Computed density of states near the Fermi level and Fermi velocity across crystals with the Heusler structure

All 15 crystals with the Heusler structure in the table were run with PBE in SIESTA, and the columns give density of states near the Fermi level and Fermi velocity.

```
crystal  DOS within 0.2 eV of the Fermi level (states/eV per atom)  mean Fermi velocity (×10⁵ m/s)
MnFe2Ge                                                      1.034                             1.4
LiY2Al                                                       0.837                             2.3
Mn2FeIr                                                      0.916                             3.1
Al2CoIr                                                      0.417                             3.4
MgRh2Sn                                                      0.458                             4.1
ScInNi2                                                      0.639                             4.8
MnCo2Ge                                                      0.335                             5.0
LiAl2Co                                                      0.570                             5.1
ScInAg2                                                      0.408                             6.1
MgNi2Sn                                                      0.527                             6.2
LiGa2Ir                                                      0.425                             7.6
LiAl2Ir                                                      0.397                             7.7
YInAu2                                                       0.417                             8.3
LuMgHg2                                                      0.320                             9.7
MgZn2Hg                                                      0.318                            13.6
```

In general, a higher density of states near the Fermi level goes with a lower Fermi velocity in this table. An exception shows up with LiAl2Co, whose density of states near the Fermi level of 0.570 states/eV per atom is higher than that of Al2CoIr (0.417 states/eV per atom). Its Fermi velocity, 5.1 ×10⁵ m/s, is nonetheless higher than the 3.4 ×10⁵ m/s of Al2CoIr. Averaged over the 4 crystals that contain magnesium, the Fermi velocity is 8.4 ×10⁵ m/s, compared with 5.0 ×10⁵ m/s for the rest.